# Calculated bulk modulus and density for crystals that contain silicon

This log entry collects the bulk modulus and density of 8 crystals that contain silicon, calculated at the PET-OMat-S level in UPET.

| crystal | structure | bulk modulus (GPa) | density (g/cm³) |
|---|---|---|---|
| Si2Ge3Sn6Pb | C2 | 42.4 | 5.4 |
| Cu2HgSiSe4 | I-4 | 57.3 | 6.0 |
| SiGe4C | Cm | 62.0 | 4.7 |
| Ti2PtSi2 | P4/mbm | 162.1 | 7.7 |
| Ni2Ir3Si10 | I4/mmm | 164.4 | 7.3 |
| Zr2CoNi2RuSi4 | C222 | 171.5 | 6.7 |
| HfCoNiSi2 | Cmme | 178.8 | 8.7 |
| CoWSi2 | P4/mmm | 205.2 | 9.7 |

The highest bulk modulus in the table belongs to CoWSi2 (205.2 GPa), the lowest bulk modulus to Si2Ge3Sn6Pb (42.4 GPa). Sorting by density roughly sorts by bulk modulus as well, with a higher density usually meaning a higher bulk modulus. An exception is Ti2PtSi2 against Zr2CoNi2RuSi4. Its density is higher (7.7 g/cm³ against 6.7 g/cm³), yet its bulk modulus is lower (162.1 GPa against 171.5 GPa). Among the 3 crystals that contain cobalt, the mean bulk modulus comes to 185.2 GPa, while the others have a mean of 97.6 GPa.